### Table of volume per atom, refractive index and static permittivity for crystals of space group Pmm2

Below are calculated volume per atom, refractive index and static permittivity for 6 crystals of space group Pmm2. The values come from r2SCAN calculations run in the unnamed code. Mean atomic masses are taken from the chemical formula, not calculated.

| crystal | mean atomic mass (u) | volume per atom (Å³) | long-wavelength refractive index | static relative permittivity |
|---|---|---|---|---|
| Al2In2AsP3 | 56.43 | 23.564 | 2.948 | 11.3 |
| Al5GaAs6 | 54.51 | 22.864 | 2.946 | 10.7 |
| Al5InP6 | 36.30 | 21.320 | 2.767 | 10.0 |
| Y2Sc3In3N8 | 48.07 | 12.689 | 2.917 | 48.7 |
| AlInAsP | 61.92 | 24.184 | 3.009 | 11.6 |
| ZrTi2Pb3O9 | 63.50 | 13.614 | 2.416 | 83.5 |

- Crystals with a higher refractive index tend to have a larger volume per atom as well.
- Y2Sc3In3N8 and Al5InP6 do not follow this: Y2Sc3In3N8 has the higher refractive index (2.917 against 2.767), but its volume per atom is smaller (12.689 Å³ against 21.320 Å³).
- The largest volume per atom belongs to AlInAsP and the smallest volume per atom to Y2Sc3In3N8.